revTPSS calculations with VASP were performed for 11 crystals that contain phosphorus, and the resulting net spin moment per atom and band gap are given in the table. Structural relaxation was performed separately, using r2SCAN, before the properties were computed. Unlike the other quantities, the mean atomic mass is fixed by the chemical formula and requires no calculation.

```
crystal,structure,net moment per atom (μB),mean atomic mass (u),band gap (eV)
LiVPO5,Aem2,0.12,21,1.081
LiVPO5,Pnma,0.12,21,0.592
LiVPO5,C2/m,0.12,21,0.536
Cs2TiPCl,P-6m2,0.38,76,0.000
BaFe2P2O8,P-1,0.62,34,0.246
FePO4,Cmcm,0.83,25,0.000
FePO4,P6_422,0.83,25,1.302
FePO4,P3_121,0.83,25,1.464
MnFeP,P-62m,1.43,47,0.000
Mn3Fe3SbP2,P-6,1.46,57,0.000
Mn3Fe3Sb2P,P-6,1.53,67,0.000
```

In most cases, the net spin moment per atom is larger where the mean atomic mass is higher. One counterexample is found in Cs2TiPCl, whose mean atomic mass is higher than that of FePO4 (Cmcm) (76 u against 25 u) while its net spin moment per atom is smaller (0.38 μB against 0.83 μB).

It should be kept in mind that such calculations do not show whether every one of these crystals can be made. Some of them exist only on paper.